### Effective electron mass and refractive index across crystals that contain titanium

For 13 crystals that contain titanium we calculated the effective electron mass and refractive index with PBEsol in VASP, and the table collects those values.

| crystal | electron mass (mₑ) | long-wavelength refractive index |
|---|---|---|
| ZrTiSn2O6 (P4mm) | 0.32 | 2.64 |
| Ba2TiSnO6 (Amm2) | 0.41 | 2.26 |
| SrTiO3 (cubic perovskite) | 0.54 | 2.52 |
| Ba2SrZrTi2O9 (P-3m1) | 0.59 | 2.43 |
| TiZnN2 (I-42d) | 0.71 | 2.86 |
| ZrHfTi2O8 (C222) | 0.75 | 2.35 |
| ZrTiO4 (P2_1/c) | 0.93 | 2.54 |
| Yb2Ti2O7 (Fd-3m) | 0.99 | 2.45 |
| TiGe2O6 (C2) | 1.32 | 1.81 |
| TiSiSn2O8 (Cmm2) | 1.35 | 2.24 |
| CsTiTlBr6 (P3m1) | 1.83 | 2.21 |
| TiCoAs (half-Heusler) | 2.75 | 4.36 |
| ZrHfTi2O8 (P422) | 3.01 | 2.49 |

So here the refractive index doesn't follow the effective electron mass in any obvious way. The effective electron mass spans from 0.32 mₑ for ZrTiSn2O6 up to 3.01 mₑ for ZrHfTi2O8 (P422).